The table below gives the density, shear modulus and lattice parameter a of 9 crystals of space group Pmm2 that contain phosphorus, calculated with PBEsol in VASP.

| crystal | density (g/cm³) | shear modulus (GPa) | a (Å) |
|---|---|---|---|
| GaBAsP | 4.66 | 74 | 3.5311 |
| Ga4SbAs2P | 5.18 | 42 | 4.0457 |
| Ga4Sb3P | 5.35 | 34 | 4.2008 |
| Al2In2As3P | 4.53 | 34 | 4.1243 |
| Al4Sb3P | 3.90 | 32 | 4.2343 |
| AlIn5As4P2 | 5.07 | 30 | 4.2017 |
| In3BAs2P2 | 5.22 | 27 | 3.9168 |
| In4As3P | 5.39 | 27 | 4.2704 |
| In4Sb3P | 5.53 | 23 | 4.4933 |

There is a general tendency for the lattice parameter a to be smaller where the shear modulus is higher. An exception can be seen in Ga4Sb3P, whose shear modulus (34 GPa) is higher than that of In3BAs2P2 (27 GPa), while its lattice parameter a (4.2008 Å) is larger than that of In3BAs2P2 (3.9168 Å). The series Al4Sb3P 32 GPa, Ga4Sb3P 34 GPa, In4Sb3P 23 GPa varies a single element down its group, but the shear modulus rises at some steps and falls at others. In the table, GaBAsP has the highest shear modulus and In4Sb3P the lowest shear modulus, with values of 74 GPa and 23 GPa respectively. Taking separately the 3 crystals that contain gallium, I find a mean shear modulus of 50 GPa, compared with 29 GPa for the other crystals.